### Crystals of space group Pmmm: calculated net spin moment per atom and degree of spin polarisation near the Fermi level

Using PBE in VASP, we calculate the net spin moment per atom and degree of spin polarisation near the Fermi level for each of 9 crystals of space group Pmmm. The table shows the values.

| crystal | net moment per atom (μB) | degree of spin polarisation (%) |
|---|---|---|
| Fe2CoPd | 1.901 | 72.2 |
| FeCoPd2 | 1.395 | 71.5 |
| CoCuAgPt | 0.539 | 68.7 |
| Fe2Co3Pt3 | 1.516 | 55.6 |
| Fe3Ni3Si2 | 0.805 | 54.7 |
| Fe2CoAu | 1.760 | 51.8 |
| NbCr3C4 | 0.555 | 47.3 |
| GdZn3 | 1.946 | 14.1 |
| Mn7Co | 0.090 | 8.0 |

The degree of spin polarisation near the Fermi level does not follow the net spin moment per atom in any clear way in this set. The 5 crystals that contain iron have a mean net spin moment per atom of 1.475 μB, the others one of 0.782 μB. The net spin moment per atom is largest for GdZn3, at 1.946 μB, and smallest for Mn7Co, at 0.090 μB.